The densities of states near the Fermi level of 12 crystals of space group P3m1 are shown below. They were computed with Quantum ESPRESSO 7.5 at the LDA level. Before the calculations, all structures were relaxed with PBE. The mean atomic mass depends only on the formula. The calculations do not affect it.

```
crystal,mean atomic mass (u),DOS within 0.2 eV of the Fermi level (states/eV per atom)
AlGa3PN3,38.64,0.054
TiVMoN3,39.46,0.533
NaNiCuS2,41.87,0.923
TiMoCN,42.46,0.372
AlGa3AsN3,44.14,0.160
AlGa3SbN3,49.99,0.158
Al3NiPt,66.94,0.214
AlInSbP,73.63,0.095
NiPtSi,93.95,0.391
Tl2CO,109.19,0.231
PdPtSi,109.86,0.286
HfTa3As2C2,111.90,0.812
```

The mean atomic mass does not follow the density of states near the Fermi level in any clear way here. Going down the group gives the series AlGa3PN3 0.054 states/eV per atom, AlGa3AsN3 0.160 states/eV per atom, AlGa3SbN3 0.158 states/eV per atom. The density of states near the Fermi level goes up at some steps and down at others. The 5 crystals that contain aluminium have a mean density of states near the Fermi level of 0.136 states/eV per atom. The others have a mean of 0.507 states/eV per atom.